Calculations with MS2 in GPAW give the density of states near the Fermi level and volume per atom of the 10 crystals that contain molybdenum listed in the table below.

| crystal | structure | DOS within 0.2 eV of the Fermi level (states/eV per atom) | volume per atom (Å³) |
|---|---|---|---|
| MoN | WC type | 0.539 | 10.00 |
| MoSi2 | I4/mmm | 0.076 | 13.41 |
| MoP | WC type | 0.382 | 14.37 |
| MoP | NiAs type | 0.429 | 14.39 |
| Mo3Si | Fm-3m | 0.671 | 14.60 |
| WMo2 | I4/mmm | 0.534 | 15.53 |
| WMo | CsCl type | 0.488 | 15.53 |
| TiMo | CsCl type | 1.772 | 15.62 |
| NbMo | CsCl type | 0.572 | 16.48 |
| HfMo | CsCl type | 1.776 | 17.80 |

A larger volume per atom mostly goes together with a higher density of states near the Fermi level in this table, although some crystals depart from this. Exceptions exist, and MoP (NiAs type) and MoN provide one. Although MoP (NiAs type) has the larger volume per atom of the two, 14.39 Å³ against 10.00 Å³, its density of states near the Fermi level of 0.429 states/eV per atom is lower than that of MoN, 0.539 states/eV per atom.